Computed change in volume per atom, density of states near the Fermi level and distance to the site's neighbours of point defects in crystals that contain magnesium

For 9 point defects in crystals that contain magnesium, the change in volume per atom, density of states near the Fermi level and distance to the site's neighbours given below were computed with the unnamed plane-wave code at the r2SCAN level.

```
crystal,crystal structure,defect,change in volume (%),DOS within 0.4 eV of the Fermi level (states/eV per atom),mean distance to neighbours (Å)
MgCu2O3,Pmmn,"C-doped, cell of 48 atoms",0.167,0.365,1.9525
Mg2Pd3Si,R-3m,"Bi-doped, cell of 24 atoms",4.907,0.271,2.7019
CaMgSi2Ge2,R3m,"Bi-doped, cell of 24 atoms",3.699,0.254,2.7281
MgAu2Sn2Pb,R3m,25% Ge,-2.350,0.386,2.7420
Mg2Ga3Ru,R-3m,"Al-doped, cell of 24 atoms",0.031,0.376,2.8127
Li2MgCdAg4,R-3m,"In-doped, cell of 32 atoms",0.272,0.285,2.8401
Mg2ZnAg,Heusler,"Cd-doped, cell of 32 atoms",0.648,0.273,2.9053
Mg6CuSb,Amm2,8.33% Cd,-1.590,0.308,3.0861
Mg2Sc6O,Fm-3m,"Ni-doped, cell of 36 atoms",-2.132,1.014,3.0900
```

Of all entries, Bi-doped Mg2Pd3Si shows the largest change in volume per atom, 4.907 %, whereas the change in volume per atom of MgAu2Sn2Pb with 25% Ge, -2.350 %, is the smallest. The change in volume per atom generally runs counter to the density of states near the Fermi level, being smaller in crystals whose density of states near the Fermi level is higher. This tendency is not without exceptions. Although C-doped MgCu2O3 has the higher density of states near the Fermi level (0.365 states/eV per atom against 0.308 states/eV per atom for Mg6CuSb with 8.33% Cd), its change in volume per atom of 0.167 % is larger than that of Mg6CuSb with 8.33% Cd, -1.590 %. The comparison of Bi-doped Mg2Pd3Si with Cd-doped Mg2ZnAg is instructive: the density of states near the Fermi level is practically equal (0.271 states/eV per atom versus 0.273 states/eV per atom), while the change in volume per atom differs clearly (4.907 % versus 0.648 %).